Values of formation energy and transverse speed of sound for crystals that contain cobalt

Listed here are the formation energy and transverse speed of sound of 17 crystals that contain cobalt. Each value was computed with MACE-MPA-0 in MACE.

```
crystal      structure  formation energy (eV/atom)  transverse speed of sound (km/s)
CoNi3Pd4           R3m                       0.071                               2.6
Co3RuSi2Ge2         Cm                      -0.335                               3.1
Li2CoSnS4        I-42m                      -0.700                               2.3
Co4NiSi10         Immm                      -0.477                               3.8
Co2RhRu           R-3m                       0.146                               3.5
TaNbCo6          Fm-3m                      -0.194                               3.2
SrCo2AsP        P4/mmm                      -0.736                               2.5
CoPt            P4/mmm                      -0.090                               2.7
TiAlCoCu          Pmmm                      -0.344                               3.0
CoNi3Sn4          P2/m                      -0.178                               2.3
HfCoNiSi2         C2/m                      -0.767                               3.2
Al6CoRh3Ru2       Pmmm                      -0.892                               4.0
Co2Cu           I4/mmm                       0.109                               3.0
CoNiCu2           Pmm2                       0.039                               2.8
Al3CoNiIr         P3m1                      -0.722                               3.0
Li2MnCoP2        P-4m2                      -0.692                               3.3
ZnFeCo2Ni4        Pmm2                      -0.049                               3.1
```

The formation energy and the transverse speed of sound show no clear relation here.